## Computed maximum atomic spin moment and maximum gap near the Fermi level of selected lead-doped crystals

In the table, calculated values of the maximum atomic spin moment and maximum gap near the Fermi level are given for 17 lead-doped crystals. The calculations were performed with VASP at the HSE06 level. The geometries used were obtained from a preceding relaxation with r2SCAN.

| crystal | crystal structure | defect | max. spin moment of an atom (μB) | max. gap near the Fermi level (eV) |
|---|---|---|---|---|
| Sc4C3 | I-43d | Pb-doped, cell of 28 atoms | 0.122 | 0.7 |
| Al4Ga3AsP6 | R3m | Pb-doped, cell of 42 atoms | 0.119 | 0.8 |
| Ga2Ag2TeS3 | C2 | Pb-doped, cell of 32 atoms | 0.146 | 0.9 |
| GaAlP2 | P3m1 | Pb-doped, cell of 36 atoms | 0.086 | 0.9 |
| Mg2InAgTe4 | I-42m | Pb-doped, cell of 40 atoms | 0.148 | 0.9 |
| AlP | wurtzite | Pb-doped, cell of 36 atoms | 0.133 | 1.0 |
| Tl2SnAs2S6 | P-3 | Pb-doped, cell of 33 atoms | 0.114 | 1.5 |
| ScBiO3 | R3c | Pb-doped, cell of 30 atoms | 0.259 | 1.6 |
| Ga3AlN4 | P-43m | Pb-doped, cell of 32 atoms | 0.150 | 1.7 |
| AlGa2InO6 | R3 | Pb-doped, cell of 40 atoms | 0.288 | 2.0 |
| LaGaO3 | R-3c | Pb-doped, cell of 40 atoms | 0.316 | 2.5 |
| MoBiF6 | R-3 | Pb-doped, cell of 32 atoms | 2.621 | 2.6 |
| AlBN2 | P-4m2 | Pb-doped, cell of 32 atoms | 0.158 | 2.6 |
| Al2O3 | Pbcn | Pb-doped, cell of 40 atoms | 0.349 | 2.8 |
| Y2O3 | Ia-3 | Pb-doped, cell of 40 atoms | 0.278 | 3.0 |
| La2O3 | P-3m1 | Pb-doped, cell of 45 atoms | 0.233 | 3.2 |
| Sc2Si2O7 | C2/m | Pb-doped, cell of 33 atoms | 0.309 | 3.7 |

The largest maximum gap near the Fermi level in the table is found for Pb-doped Sc2Si2O7 (3.7 eV), and the smallest for Pb-doped Sc4C3 (0.7 eV). A tendency is observed for the maximum gap near the Fermi level to be larger where the maximum atomic spin moment is larger. Not every pair fits. For Pb-doped LaGaO3 the maximum atomic spin moment is 0.316 μB and the maximum gap near the Fermi level is 2.5 eV. For Pb-doped La2O3 they are 0.233 μB and 3.2 eV. The maximum gap near the Fermi level of Pb-doped LaGaO3 is smaller, although its maximum atomic spin moment is larger. When the crystals are divided according to whether they contain oxygen, mean maximum gaps near the Fermi level of 2.7 eV (for the 7 that do) and 1.4 eV (for the others) are found.